### Crystals of three elements: minimum optical phonon frequency, effective electron mass and formation energy

The values in the following table are the minimum optical phonon frequency, effective electron mass and formation energy of 12 crystals of three elements. I obtained them from PBEsol calculations carried out in the unnamed code.

\begin{tabular}{lrrr}
\hline
crystal & min. optical phonon at Γ (cm⁻¹) & electron mass (mₑ) & formation energy (eV/atom) \\
\hline
PaYO4 (I4\_1/amd) & 137.79 & 2.057 & -3.80 \\
BaZrO3 (cubic perovskite) & 88.59 & 0.485 & -3.38 \\
LaTaO4 (Pmn2\_1) & 14.59 & 0.783 & -3.08 \\
LuSbO4 (I4\_1/a) & 40.06 & 0.331 & -2.37 \\
SiCO4 (P2) & 93.16 & 0.576 & -1.87 \\
Ca3GeS (Pnma) & 37.91 & 1.045 & -1.19 \\
NaLiS2 (P6\_3/mmc) & 24.07 & 0.819 & -0.86 \\
AlCuS2 (I-42d) & 80.85 & 0.203 & -0.84 \\
Ca3SiS (P3m1) & 69.75 & 0.434 & -0.82 \\
Zn3CdS4 (P3m1) & 41.34 & 0.157 & -0.76 \\
YGa2N3 (P2\_1/m) & -88.15 & 0.241 & -0.67 \\
Mg2AsN3 (Cmc2\_1) & 181.30 & 0.272 & -0.57 \\
\hline
\end{tabular}

On the whole, the effective electron mass is smaller where the formation energy is higher. Ca3GeS has a higher formation energy than BaZrO3 (-1.19 eV/atom against -3.38 eV/atom), yet its effective electron mass is larger: 1.045 mₑ against 0.485 mₑ. Of the crystals listed, PaYO4 has the largest effective electron mass, 2.057 mₑ, and Zn3CdS4 the smallest, 0.157 mₑ. Imaginary frequencies are written here with a minus sign. When the table contains one, the structure is not stable in the form shown.